## Band gap and mean nearest-neighbour distance of crystals that contain oxygen

The table below lists the band gap and mean nearest-neighbour distance of 8 crystals that contain oxygen, calculated with PBE in the unnamed plane-wave code.

```
crystal     structure  band gap (eV)  mean nearest-neighbour distance (Å)
Y2O3            P-3m1          4.166                               2.2804
Ba2SrHf3O9       Cmmm          3.660                               2.2605
GdVO4        I4_1/amd          2.905                               1.8279
TaVO5          Pmn2_1          1.717                               1.7878
NaAuO2           C2/m          1.191                               2.1352
FeAuTeO          Cmme          0.000                               2.4290
Li4MnCo3O8       C2/m          0.000                               1.9757
VTeO             Cmmm          0.000                               2.2066
```

The band gap does not follow the mean nearest-neighbour distance in any clear way here.